Point defects in crystals that contain silicon: gap between filled and empty levels and maximum atomic spin moment

Calculations with PBE in VASP were performed for 8 point defects in crystals that contain silicon, and the resulting gap between filled and empty levels and maximum atomic spin moment are collected in the table below.

| crystal | crystal structure | defect | gap between filled and empty levels (eV) | max. spin moment of an atom (μB) |
|---|---|---|---|---|
| SiGe5N8 | I-4 | Ge vacancy (site 2 of 2), cell of 27 atoms | 0.1 | 0.5 |
| Si2SnC3 | Cm | Si vacancy (site 1 of 4), cell of 23 atoms | 0.0 | 0.0 |
| HfSiC2 | R3m | Nb-doped, +2.25% biaxial strain in the (0001) plane, cell of 28 atoms | 0.0 | 0.1 |
| Si5GeN8 | R-3m | In-doped, cell of 56 atoms | 0.0 | 0.1 |
| Si2GeO6 | C2 | 2.78% N | 1.1 | 0.6 |
| Si2GeN4 | Cc | N vacancy (site 1 of 4), cell of 27 atoms | 0.3 | 0.2 |
| SiO2 | I-4 | B-doped, cell of 36 atoms | 0.1 | 0.2 |
| LaScSi2O7 | C2 | 7.14% N | 0.9 | 0.5 |

The 3 crystals that contain oxygen have a mean gap between filled and empty levels of 0.7 eV, the others one of 0.1 eV. Crystals with a larger gap between filled and empty levels mostly have a larger maximum atomic spin moment as well. The N vacancy in Si2GeN4 and the Ge vacancy in SiGe5N8 run against this tendency. Although the N vacancy in Si2GeN4 has the larger gap between filled and empty levels (0.3 eV, compared with 0.1 eV for the Ge vacancy in SiGe5N8), its maximum atomic spin moment of 0.2 μB is smaller than the 0.5 μB of the Ge vacancy in SiGe5N8.